**Distance to the site's neighbours and change in volume per atom of point defects in crystals that contain nitrogen**

I calculated the distance to the site's neighbours and change in volume per atom of 12 point defects in crystals that contain nitrogen with PBE, using VASP, and collected the results in the following table.

| crystal | crystal structure | defect | mean distance to neighbours (Å) | change in volume (%) |
|---|---|---|---|---|
| AlB3N4 | Cm | 12.5% Si | 2.053 | 16.535 |
| VWN2 | P-6m2 | 25% O | 2.340 | 9.402 |
| Ti4AlN3 | P6_3/mmc | 16.7% As | 2.709 | 7.954 |
| AlBN2 | R3m | Si-doped, cell of 32 atoms | 2.044 | 5.813 |
| B2PN | P-4m2 | 6.25% Si | 1.981 | 3.226 |
| Ti3CN2 | P-3m1 | Hf-doped, cell of 24 atoms | 2.176 | 2.138 |
| HfTiN2 | P4/nmm | 25% C | 2.242 | 1.796 |
| AlGaAsN | P3m1 | 25% Mg | 2.102 | 1.498 |
| SrAgN | P4_2/mmc | C-doped, cell of 24 atoms | 2.010 | 0.682 |
| AlGa5N6 | Cm | 10% Zn | 2.030 | 0.431 |
| Hf2TiNbN4 | Pmn2_1 | 25% Na | 2.318 | -0.002 |
| ZrN | rock salt | 25% Nb | 2.276 | -2.892 |

At the top end, the change in volume per atom of AlB3N4 with 12.5% Si was 16.535 %. At the bottom end was ZrN with 25% Nb, with a change in volume per atom of -2.892 %. Within this set of crystals, distance to the site's neighbours and change in volume per atom showed no clear connection. The mean change in volume per atom was 8.525 % for the 3 crystals that contain boron and 2.334 % for the remaining ones. With a distance to the site's neighbours of 2.053 Å, AlB3N4 with 12.5% Si was almost level with AlGa5N6 with 10% Zn, which had 2.030 Å. The change in volume per atom of the two, however, was 16.535 % and 0.431 %, a clear difference.